This table gives calculated values of the densities of states near the Fermi level for 9 crystals of three elements. The calculations were carried out with r2SCAN in the unnamed code. The mean atomic mass is derived from the composition given by the formula, not from any calculation.

```
crystal   structure  DOS within 0.2 eV of the Fermi level (states/eV per atom)  mean atomic mass (u)
Ag2Au3Sn       C2/m                                                        0.2                154.23
AgPbAs     P4_2/mmc                                                        0.2                130.00
ZrSnTe3         R3m                                                        0.2                118.55
Al2CdBi2       Cmmm                                                        0.5                116.87
CuAg2Sn      Pmn2_1                                                        0.3                 99.50
LaGa2Pd2     I4/mmm                                                        0.7                 98.24
NbCoRu         Imma                                                        1.3                 84.30
TaAlNi2     Heusler                                                        0.6                 81.33
TiAgS2          R3m                                                        0.6                 54.96
```

A higher density of states near the Fermi level usually goes together with a lower mean atomic mass in this table. Not every pair follows this rule. With 1.3 states/eV per atom against 0.6 states/eV per atom, NbCoRu has a higher density of states near the Fermi level than TiAgS2, but its mean atomic mass is higher: 84.30 u compared with 54.96 u. The 3 crystals that contain tin have a mean density of states near the Fermi level of 0.2 states/eV per atom, compared with 0.7 states/eV per atom for the others.